Calculations with WC in GPAW gave the minimum direct gap and electron affinity of 8 films with (10-10) faces, which are collected in this table. The calculations used structures previously relaxed with PBEsol.

```
crystal	crystal structure	film	minimum direct gap (eV)	electron affinity (eV)
SiO2(10-10)	P3_221	11.4 Å	2.6	4.8
AlAs(10-10)	wurtzite	10.4 Å	1.6	3.9
BP(10-10)	wurtzite	8.3 Å	1.8	4.2
InAs(10-10)	wurtzite	14.9 Å	0.4	4.5
ZnSe(10-10)	wurtzite	10.3 Å	1.7	4.0
InSb(10-10)	wurtzite	8.0 Å	0.8	3.8
ScAuO2(10-10)	P6_3/mmc	5.6 Å	2.5	3.0
CdTe(10-10)	wurtzite	15.8 Å	1.1	4.1
```

The minimum direct gap ranged from 0.4 eV for InAs(10-10) to 2.6 eV for SiO2(10-10). No clear relation between the minimum direct gap and the electron affinity was seen in this table.